This screening covers 14 crystals that contain nitrogen. For each crystal, the density of states near the Fermi level and Fermi velocity were computed at the r2SCAN level using VASP. Before these calculations, all structures had been relaxed with PBE.

| crystal | structure | DOS within 0.2 eV of the Fermi level (states/eV per atom) | mean Fermi velocity (×10⁵ m/s) |
|---|---|---|---|
| VFeN2 | R-3m | 0.82 | 2.5 |
| EuSnPN | P3m1 | 0.80 | 1.7 |
| VWN2 | P4/mmm | 0.62 | 3.8 |
| Zr2TeN | Pmm2 | 0.53 | 3.1 |
| Ti2NCl | P-6m2 | 0.46 | 2.9 |
| TiN | WC type | 0.43 | 3.0 |
| TiMoN2 | P3m1 | 0.40 | 2.5 |
| ZrTiN2 | R-3m | 0.39 | 6.8 |
| WN | NiAs type | 0.39 | 8.3 |
| TaWN2 | Pmm2 | 0.39 | 5.2 |
| TaVN2 | P3m1 | 0.35 | 2.8 |
| HfN | rock salt | 0.30 | 10.9 |
| NbCrCN | R3m | 0.18 | 5.5 |
| Al2PN | R-3m | 0.18 | 8.2 |

There is an inverse tendency between density of states near the Fermi level and Fermi velocity. Crystals with a higher density of states near the Fermi level mostly show a lower Fermi velocity. The trend does not hold for VWN2 and TiMoN2. VWN2 has a higher density of states near the Fermi level than TiMoN2 (0.62 states/eV per atom and 0.40 states/eV per atom). Its Fermi velocity of 3.8 ×10⁵ m/s is still higher than the 2.5 ×10⁵ m/s of TiMoN2. Of all crystals listed, HfN has the highest Fermi velocity (10.9 ×10⁵ m/s). EuSnPN has the lowest Fermi velocity (1.7 ×10⁵ m/s).